The following table contains calculated values of volume per atom and formation energy for 10 crystals that contain nickel. The calculations were carried out in UPET 0.3.1 with PET-OMat-S. No calculation is needed for the mean atomic mass, since it follows from the formula of each crystal. These results do not indicate whether each crystal can be made. Some of the crystals have so far been described only on paper.

```
crystal,structure,volume per atom (Å³),mean atomic mass (u),formation energy (eV/atom)
Hf2NiPtSn2,R3m,20.375,141.36,-0.7931
Al6CoNi2,P-31m,13.747,37.58,-0.2741
Nd2NiSi3,P-6m2,19.978,71.90,-0.6961
Zr2ZnAl2Ni,C2/m,16.979,60.08,-0.4437
AlNiCuAg,P4mm,13.516,64.27,-0.1892
ZrHf2Al3Ni3,Amm2,15.750,78.36,-0.6465
Co3Ni3Sn4S4,Cm,16.151,68.28,-0.3682
LaMg2Ni9,R-3m,13.644,59.65,-0.2467
CoNiAsP,Pmm2,13.120,55.88,-0.3483
NbGa2Ni9,P4/mmm,11.723,63.38,-0.3067
```

The smallest volume per atom in this set, 11.723 Å³, belongs to NbGa2Ni9, and the largest volume per atom, 20.375 Å³, belongs to Hf2NiPtSn2. A higher formation energy mostly goes with a smaller volume per atom in this table, but not in every case. Not all crystals follow the trend, as Al6CoNi2 and CoNiAsP show. The formation energy is higher for Al6CoNi2 (−0.2741 eV/atom versus −0.3483 eV/atom), but the volume per atom of Al6CoNi2, 13.747 Å³, is larger than that of CoNiAsP, 13.120 Å³.